**The shear modulus and elastic constant C11 of crystals of space group P4/mmm**

The table below gives the shear modulus and elastic constant C11 of 9 crystals of space group P4/mmm, calculated with PET-OMAD-S in UPET 0.3.1.

```
crystal    shear modulus (GPa)  C11 (GPa)
Sr2ScTaO6                 88.1        345
TaNbB2                   164.0        445
Li6AsP                    15.7         55
LiCdPt6                   73.2        265
CuAu                      40.7        202
WSO6                     130.3        520
TaPd                      91.1        346
Al5AuW2                   76.0        233
AgMo3                     56.3        257
```

If we sort the table by shear modulus, TaNbB2 comes out on top with 164.0 GPa and Li6AsP at the bottom with 15.7 GPa. You will see that elastic constant C11 and shear modulus tend to rise together: where the elastic constant C11 is higher, the shear modulus is mostly higher as well. LiCdPt6 and Al5AuW2 run against this: LiCdPt6 has the higher elastic constant C11 (265 GPa against 233 GPa), yet its shear modulus is lower (73.2 GPa against 76.0 GPa). The 3 crystals that contain tantalum have a mean shear modulus of 114.4 GPa. For the others the mean is 65.4 GPa.